**Overview of change in volume per atom, distance to the site's neighbours and substitution energy in point defects in crystals that contain lutetium**

We ran PET-OMAD-S calculations in UPET 0.3.1 for 10 point defects in crystals that contain lutetium, and the table shows the resulting change in volume per atom, distance to the site's neighbours and substitution energy.

<table>
<tr><th>crystal</th><th>crystal structure</th><th>defect</th><th>change in volume (%)</th><th>mean distance to neighbours (Å)</th><th>substitution energy (eV)</th></tr>
<tr><td>LuH2</td><td>fluorite</td><td>Ti-doped, cell of 24 atoms</td><td>-6.34</td><td>1.985</td><td>0.66</td></tr>
<tr><td>Lu8Te</td><td>P-62m</td><td>W-doped, cell of 27 atoms</td><td>-2.03</td><td>3.352</td><td>2.17</td></tr>
<tr><td>NaLuS2</td><td>R-3m</td><td>Cd-doped, cell of 28 atoms</td><td>-1.60</td><td>2.751</td><td>1.98</td></tr>
<tr><td>LuInAu2</td><td>Heusler</td><td>Ga-doped, cell of 32 atoms</td><td>-0.79</td><td>2.879</td><td>0.17</td></tr>
<tr><td>LuNiBi</td><td>I-4m2</td><td>Pb-doped, −1% biaxial strain in the (001) plane, cell of 24 atoms</td><td>-0.07</td><td>2.731</td><td>0.43</td></tr>
<tr><td>LuOs3B2</td><td>P6/mmm</td><td>Pt-doped, cell of 36 atoms</td><td>0.24</td><td>2.214</td><td>-0.88</td></tr>
<tr><td>LuSe</td><td>rock salt</td><td>Y-doped, cell of 32 atoms</td><td>0.31</td><td>2.835</td><td>-0.56</td></tr>
<tr><td>LuZnInNi</td><td>F-43m</td><td>Ga-doped, cell of 32 atoms</td><td>0.38</td><td>2.826</td><td>-0.05</td></tr>
<tr><td>Lu2Zn17</td><td>R-3m</td><td>Al-doped, cell of 38 atoms</td><td>0.42</td><td>2.599</td><td>0.10</td></tr>
<tr><td>LuCu5</td><td>F-43m</td><td>Zn-doped, cell of 24 atoms</td><td>0.60</td><td>2.444</td><td>-0.29</td></tr>
</table>

- At the upper end of the substitution energy range is W-doped Lu8Te, with 2.17 eV. At the lower end is Pt-doped LuOs3B2, with -0.88 eV.
- The substitution energy mostly runs against the change in volume per atom: when the change in volume per atom is larger, the substitution energy is usually lower.
- One exception is Al-doped Lu2Zn17. Its change in volume per atom is larger than that of Pt-doped LuOs3B2 (0.42 % against 0.24 %), yet its substitution energy is higher (0.10 eV against -0.88 eV).

All defects here carry no charge. Their energies refer to atoms exchanged with the pure elements.